### Formation energy and minimum direct gap of crystals that contain hafnium: calculated values

Calculations with PW91 in SIESTA gave the formation energy and minimum direct gap of 11 crystals that contain hafnium, which the table reports.

```
crystal       structure  formation energy (eV/atom)  minimum direct gap (eV)
ZrHfO4               Pc                      -3.574                     4.08
SrCaHf2O6        P4/mmm                      -3.442                     3.71
Sr2HfTiO6          I4/m                      -3.404                     2.66
LiHf2AlO6          Pmm2                      -2.954                     2.63
Sr2HfSnO6          I4/m                      -2.878                     3.64
Sr2HfPbO6          I4/m                      -2.605                     1.78
HfSnO4           P2_1/c                      -2.509                     1.98
HfSnO4            P-4m2                      -2.480                     1.55
HfSnPb2O6           R3m                      -2.082                     2.88
KHfPBr2           P-6m2                      -1.333                     0.97
HfNiSi     half-Heusler                      -0.798                     1.18
```

As a tendency, the crystals with the higher formation energies have the smaller minimum direct gaps. HfSnPb2O6 and Sr2HfPbO6 depart from this tendency. The formation energy of HfSnPb2O6 is higher (-2.082 eV/atom against -2.605 eV/atom), but its minimum direct gap is larger (2.88 eV against 1.78 eV). The comparison of Sr2HfSnO6 with Sr2HfTiO6 gives a further exception. Although the formation energy of Sr2HfSnO6 is higher (-2.878 eV/atom against -3.404 eV/atom), its minimum direct gap is larger than that of Sr2HfTiO6 (3.64 eV against 2.66 eV). The formation energy is highest for HfNiSi, at -0.798 eV/atom, and lowest for ZrHfO4, at -3.574 eV/atom.